For each of 10 oxygen vacancies in crystals that contain oxygen the table gives outward shift of the neighbours, maximum shift of a host atom and defect formation energy from SevenNet-l3i5 calculations run in SevenNet.

| crystal | crystal structure | defect | mean outward shift of neighbours (Å) | max. shift of a host atom (Å) | defect formation energy (eV) |
|---|---|---|---|---|---|
| CsLiH4SO5 | Cm | O vacancy (site 1 of 4), cell of 23 atoms | -0.68 | 0.87 | 3.75 |
| ScAlGa2O6 | Cm | O vacancy (next to 1 Ga and 2 Sc), cell of 29 atoms | -0.15 | 0.84 | 4.93 |
| Si3SnO8 | C2 | O vacancy (site 2 of 4), cell of 23 atoms | -0.36 | 0.73 | 5.04 |
| LiCuO | C2/m | O vacancy (next to 3 Cu and 1 Li), cell of 23 atoms | -0.17 | 0.63 | 3.27 |
| In2CdO4 | spinel | O vacancy, cell of 27 atoms | -0.15 | 0.54 | 3.95 |
| GaCuO2 | P6_3/mmc | O vacancy, cell of 31 atoms | -0.07 | 0.35 | 4.63 |
| Mg2BiO4 | spinel | O vacancy, cell of 27 atoms | 0.13 | 0.25 | 0.71 |
| LiTaO3 | R3c | O vacancy, cell of 39 atoms | 0.11 | 0.21 | 6.00 |
| KNbO3 | Amm2 | O vacancy (5-fold site), cell of 29 atoms | 0.07 | 0.17 | 5.33 |
| SrBe3O4 | P-62c | O vacancy (3-fold site), cell of 47 atoms | 0.06 | 0.14 | 6.71 |

The O vacancy in CsLiH4SO5 has the largest maximum shift of a host atom in the table (0.87 Å), and the O vacancy in SrBe3O4 has the smallest maximum shift of a host atom (0.14 Å). In this table, a larger maximum shift of a host atom usually comes with a smaller outward shift of the neighbours. The tendency fails for the O vacancy in Mg2BiO4 compared with the O vacancy in SrBe3O4. Its maximum shift of a host atom is larger (0.25 Å against 0.14 Å), but its outward shift of the neighbours is larger (0.13 Å against 0.06 Å).

The energies refer to neutral defects and to atoms taken from or returned to the pure elements.